Table of lattice parameter c and elastic constant C33 for crystals of space group P31m

Below are 10 crystals of space group P31m. For each, the table gives lattice parameter c and elastic constant C33 as calculated with r2SCAN in the unnamed plane-wave code.

| crystal | c (Å) | C33 (GPa) |
|---|---|---|
| Al3Ga2InN6 | 5.1880 | 375.7 |
| ScIn5N6 | 5.6710 | 212.4 |
| Al3Ga2InP6 | 6.4224 | 181.2 |
| Al5GaAs6 | 6.5898 | 161.4 |
| Al3Ga2InAs6 | 6.6620 | 153.4 |
| GaIn5P6 | 6.7580 | 144.5 |
| AlGa2In3As6 | 6.8604 | 138.9 |
| GaIn5As6 | 6.9979 | 121.5 |
| ZnCd5SeS5 | 6.7585 | 100.1 |
| Cd5HgSeS5 | 6.8322 | 91.3 |

Elastic constant C33 and lattice parameter c tend to move in opposite directions. Where the elastic constant C33 is higher, the lattice parameter c is mostly smaller. Compare AlGa2In3As6 with ZnCd5SeS5. AlGa2In3As6 has the higher elastic constant C33 (138.9 GPa against 100.1 GPa), but its lattice parameter c is larger (6.8604 Å against 6.7585 Å). The 7 crystals that contain indium have a mean elastic constant C33 of 189.7 GPa. The others have a mean elastic constant C33 of 117.6 GPa. Down one group: Al3Ga2InN6 375.7 GPa, Al3Ga2InP6 181.2 GPa, Al3Ga2InAs6 153.4 GPa. The elastic constant C33 falls at each step.